### Point defects in crystals that contain aluminium and their defect formation energy and density of states near the Fermi level

CP2K 2026.2 was used with PBE for all entries. The table holds defect formation energy and density of states near the Fermi level. It covers 8 point defects in crystals that contain aluminium.

| crystal | crystal structure | defect | defect formation energy (eV) | DOS within 0.4 eV of the Fermi level (states/eV per atom) |
|---|---|---|---|---|
| NbAl10W | P312 | Nb-on-Al antisite (site 1 of 5), cell of 36 atoms | -0.78 | 0.2 |
| Al5W | P6_322 | Al-on-W antisite, cell of 36 atoms | 1.14 | 0.3 |
| Al5AuW2 | P4/mmm | Al-on-W antisite (next to 8 Al and 4 Au), cell of 32 atoms | 0.16 | 0.4 |
| Al5Ga2 | R-3m | N interstitial, cell of 29 atoms | -1.04 | 0.4 |
| Al | hcp | N interstitial, −2.4% biaxial strain in the (0001) plane, cell of 37 atoms | -0.76 | 0.4 |
| CaAl2 | cubic Laves | C interstitial, cell of 25 atoms | 1.66 | 0.4 |
| Al3Pt2 | P-3m1 | Al vacancy (6-fold site), cell of 29 atoms | 2.31 | 0.2 |
| TiNb3Al2C2 | P3m1 | Ti vacancy, cell of 31 atoms | 4.87 | 0.4 |

Sort the crystals by density of states near the Fermi level. The defect formation energy then shows no clear order. Among these crystals, the Ti vacancy in TiNb3Al2C2 has the highest defect formation energy. The N interstitial in Al5Ga2 has the lowest one.